**Computed minimum optical phonon frequency, volume per atom and maximum zone-centre phonon frequency without LO shift across crystals that contain zirconium**

For 12 crystals that contain zirconium, the table gives the minimum optical phonon frequency, volume per atom and maximum zone-centre phonon frequency without LO shift. These are calculated values, obtained with r2SCAN+D3(BJ) in the unnamed code.

| crystal | structure | min. optical phonon at Γ (cm⁻¹) | volume per atom (Å³) | max. phonon at Γ, no LO shift (cm⁻¹) |
|---|---|---|---|---|
| Sc2Zr2O7 | Fd-3m | −131 | 11.960 | 808.8 |
| ZrO2 | P4_2/mnm | 111 | 12.780 | 785.0 |
| ZrTiS6 | Pm | 67 | 19.656 | 576.1 |
| ZrO2 | R-3m | 28 | 13.537 | 572.6 |
| ZrS3 | P2_1/m | 83 | 20.811 | 540.6 |
| ZrPtSi | Pnma | 78 | 16.121 | 390.9 |
| ZrNb3S8 | P-3m1 | 104 | 20.016 | 388.1 |
| ZrHf3S8 | P-3m1 | 59 | 22.449 | 336.3 |
| Zr3SeS5 | R3 | 66 | 23.258 | 324.2 |
| ZrSeS | P2/m | 68 | 24.206 | 318.9 |
| ZrSe2 | R-3m | 17 | 25.778 | 264.9 |
| ZrTe2 | R-3m | 15 | 31.224 | 224.6 |

Crystals with a larger volume per atom tend to have a lower maximum zone-centre phonon frequency without LO shift, though the trend has exceptions. Compare ZrTiS6 with ZrO2 (R-3m). The volume per atom is 19.656 Å³ for ZrTiS6 and 13.537 Å³ for ZrO2 (R-3m), so ZrTiS6 has the larger volume per atom. Even so, its maximum zone-centre phonon frequency without LO shift is higher: 576.1 cm⁻¹ against 572.6 cm⁻¹.

Of all entries, ZrTe2 has the largest volume per atom (31.224 Å³) and Sc2Zr2O7 has the smallest volume per atom (11.960 Å³). Averaged over the 3 crystals that contain oxygen, the volume per atom is 12.759 Å³, compared with 22.613 Å³ for the rest. In the phonon table, a negative frequency stands for an imaginary one. An imaginary frequency means the structure is not stable in this form.